The table lists the formation energy, volume per atom and density of 10 crystals of space group R-3m, calculated with PET-OMAD-S in UPET. The listed mean atomic mass derives from composition alone, not from the calculations.

| crystal | formation energy (eV/atom) | volume per atom (Å³) | density (g/cm³) | mean atomic mass (u) |
|---|---|---|---|---|
| AuPd | -0.064 | 15.69 | 16.05 | 152 |
| ZrTa4C5 | -0.772 | 11.24 | 12.93 | 88 |
| TiTaN2 | -1.559 | 9.92 | 10.75 | 64 |
| InAg2 | 0.026 | 18.66 | 9.80 | 110 |
| ZrHf2B6 | -1.060 | 9.87 | 9.59 | 57 |
| GaPb | 0.117 | 25.06 | 9.18 | 138 |
| ZrNb3C4 | -0.732 | 11.40 | 7.61 | 52 |
| CdZnS2 | -0.542 | 17.70 | 5.67 | 60 |
| B6Sb | 0.009 | 10.19 | 4.34 | 27 |
| Si4C | 0.249 | 15.74 | 2.62 | 25 |

The volume per atom is largest for GaPb, at 25.06 Å³, and smallest for ZrHf2B6, at 9.87 Å³. Crystals with a larger volume per atom tend to have a higher formation energy as well. The trend does not hold for InAg2 and Si4C, among others: InAg2 has the larger volume per atom of the two (18.66 Å³ against 15.74 Å³) but a lower formation energy (0.026 eV/atom against 0.249 eV/atom). A mean volume per atom of 10.84 Å³ holds for the 3 crystals that contain zirconium, compared with 16.14 Å³ for the remaining ones.